### Crystals of space group I-42d that contain sulfur and their density, minimum direct gap and lattice parameter a

We ran rev-vdW-DF2 calculations in CP2K for 6 crystals of space group I-42d that contain sulfur. The table shows the resulting density, minimum direct gap and lattice parameter a. No calculation is needed for the mean atomic mass. The formula gives it.

| crystal | density (g/cm³) | minimum direct gap (eV) | a (Å) | mean atomic mass (u) |
|---|---|---|---|---|
| GaCuS2 | 4.3 | 0.4 | 5.36 | 49 |
| AuBS2 | 7.0 | 1.5 | 5.34 | 68 |
| CuBS2 | 4.1 | 1.7 | 5.01 | 35 |
| LiBS2 | 2.3 | 2.4 | 5.37 | 20 |
| LiGaS2 | 2.9 | 2.8 | 5.58 | 35 |
| SiS2 | 2.4 | 3.0 | 5.40 | 31 |

CuBS2 has the smallest lattice parameter a of all entries. LiGaS2 has the largest lattice parameter a. As a rule, a larger minimum direct gap comes with a larger lattice parameter a. There may be exceptions. Compare CuBS2 (minimum direct gap 1.7 eV, lattice parameter a 5.01 Å) with GaCuS2 (minimum direct gap 0.4 eV, lattice parameter a 5.36 Å). CuBS2 has the larger minimum direct gap, yet the smaller lattice parameter a.